The formation energy and volume per atom of 10 crystals that contain nickel are shown below. They were computed with VASP 6.6.1 at the PBE level. The mean atomic mass comes from the formula alone, not from the calculations.

```
crystal,formation energy (eV/atom),volume per atom (Å³),mean atomic mass (u)
Fe4Ni3PdB8 (Cm),-0.277,8.2,37
V7Ni6C8 (P6/m),0.051,9.8,38
Zr2Ni21B6 (Fm-3m),-0.378,10.2,51
Ho3Al10Ni (Pmmm),-0.385,19.6,59
Y6FeCo3Ni14 (R3m),-0.326,14.4,66
K4DyNi2Se6 (C2),-1.119,29.1,70
Tm3Ni8Si4 (P6_3mc),-0.677,14.0,73
SmIn2Ni9 (P4/mbm),-0.214,13.8,76
NiPt7Si7Ge (Pm),-0.620,15.2,106
FeCoNi3Pt3 (P-4m2),-0.118,13.0,110
```

The formation energy and the volume per atom tend to move in opposite directions. A higher formation energy usually goes with a smaller volume per atom. Ho3Al10Ni and Tm3Ni8Si4 are an exception. Ho3Al10Ni has the higher formation energy (−0.385 eV/atom against −0.677 eV/atom). Yet its volume per atom is larger, at 19.6 Å³ against 14.0 Å³. A similar formation energy does not mean a similar volume per atom. Zr2Ni21B6 and Ho3Al10Ni have a formation energy of −0.378 eV/atom and −0.385 eV/atom, but a volume per atom of 10.2 Å³ and 19.6 Å³.